# Calculated mean nearest-neighbour distance and effective hole mass for crystals that contain magnesium

What follows are calculated mean nearest-neighbour distance and effective hole mass for 14 crystals that contain magnesium. I did the calculations in VASP at the TPSS level. The mean atomic mass is not something I calculated. It follows directly from the formula.

```
crystal               mean nearest-neighbour distance (Å)  mean atomic mass (u)  hole mass (mₑ)
SrMg2Bi2 (P-3m1)                                   3.0524                   111             0.1
MgPb2Se2S (P3m1)                                   2.8923                   105             0.2
CaMg2Bi2 (P-3m1)                                   3.0124                   101             0.1
MgSnSbP (I2_12_12_1)                               2.6419                    74             0.2
MgCd2Se2S (P3m1)                                   2.7544                    73             0.5
Mg2HgSeS2 (P3m1)                                   2.5208                    65             0.3
Mg3CdSe4 (Cm)                                      2.6007                    63             0.5
Mg3CdSe2S2 (Pm)                                    2.5173                    51             0.7
Mg3CdSe2S2 (Cm)                                    2.5057                    51             0.6
MgCdSnO3 (Pmm2)                                    2.0348                    51             1.5
Mg3CdS4 (Cm)                                       2.4733                    39             0.7
MgTiO3 (R3c)                                       1.9107                    24             1.8
MgO (wurtzite)                                     1.9820                    20             1.0
MgCO3 (R-3c)                                       1.4602                    17             3.2
```

I see a general trend: a larger mean nearest-neighbour distance usually comes with a smaller effective hole mass. One case that goes against this is MgCd2Se2S and Mg2HgSeS2: MgCd2Se2S has the larger mean nearest-neighbour distance of the two (2.7544 Å against 2.5208 Å), yet its effective hole mass of 0.5 mₑ is larger than the 0.3 mₑ of Mg2HgSeS2. If I take only the 4 crystals that contain oxygen, the effective hole mass averages 1.9 mₑ. The others average 0.4 mₑ.